# Numerical experiment: Fermi velocity and volume per atom of crystals that contain silver

In this experiment 15 crystals that contain silver were calculated with LDA in VASP, and their Fermi velocity and volume per atom are set out below. The column of mean atomic mass derives from the formula alone, not from the calculations. The volumes from LDA are typically a little too small, and the densities therefore a little too large.

```
crystal,structure,mean Fermi velocity (×10⁵ m/s),volume per atom (Å³),mean atomic mass (u)
Ag3Au,Pmm2,11.45,16.20,130
TiAgIrMo,Pmm2,2.86,14.85,111
CdAgSb,half-Heusler,9.45,22.74,114
ZrAg,P4/nmm,5.15,18.85,100
ZnAg,P4/mmm,14.72,14.63,87
Li2AlAg,Heusler,10.65,14.06,37
Ni2AgSn,Heusler,6.63,13.71,86
AgPt,NiAs type,8.62,15.30,151
Ag3Pt,Cmmm,8.04,15.62,130
Li2AgSn,Heusler,11.14,15.67,60
AlAg,WC type,9.87,15.75,67
Ag2Cl,CdI2 type,9.24,17.48,84
AgF,rock salt,2.24,13.72,63
CaAg3,I4/mmm,7.77,18.58,91
AlCu2Ag,F-43m,12.57,13.08,65
```

No clear relation between the Fermi velocity and the mean atomic mass appears in this table. No crystal in the table exceeds ZnAg in Fermi velocity (14.72 ×10⁵ m/s), and none falls below AgF (2.24 ×10⁵ m/s).